**Crystals of the NiAs type compared by formation energy and lattice parameter a**

For 11 crystals of the NiAs type, the formation energy and lattice parameter a were computed with AM05, using SIESTA 5.4.2. The results are given in the table. The mean atomic mass in the table is not a result of the calculations. It follows directly from the formula.

| crystal | formation energy (eV/atom) | a (Å) | mean atomic mass (u) |
|---|---|---|---|
| CoBi | 0.3353 | 4.02 | 134.0 |
| InSn | 0.1036 | 4.54 | 116.8 |
| NbTe | -0.0512 | 4.49 | 110.3 |
| CoSb | -0.0833 | 3.84 | 90.3 |
| TiTe | -0.6297 | 3.64 | 87.7 |
| AlSb | 0.0292 | 4.12 | 74.4 |
| CoAs | -0.2432 | 3.52 | 66.9 |
| NbN | -1.3138 | 2.91 | 53.5 |
| SiGe | 0.2762 | 3.77 | 50.4 |
| CoP | -0.5999 | 3.33 | 45.0 |
| AlN | -1.2511 | 2.84 | 20.5 |

InSn has the largest lattice parameter a in the table (4.54 Å), and AlN the smallest (2.84 Å). Crystals with a higher mean atomic mass mostly have a larger lattice parameter a as well, though this is a tendency and not a strict rule. CoBi and NbTe go against this trend. CoBi has the higher mean atomic mass of the two (134.0 u against 110.3 u), yet its lattice parameter a (4.02 Å) is smaller than that of NbTe (4.49 Å). For CoP 3.33 Å, CoAs 3.52 Å, CoSb 3.84 Å, CoBi 4.02 Å, where one element moves down its group and the rest is unchanged, the lattice parameter a increases with each step.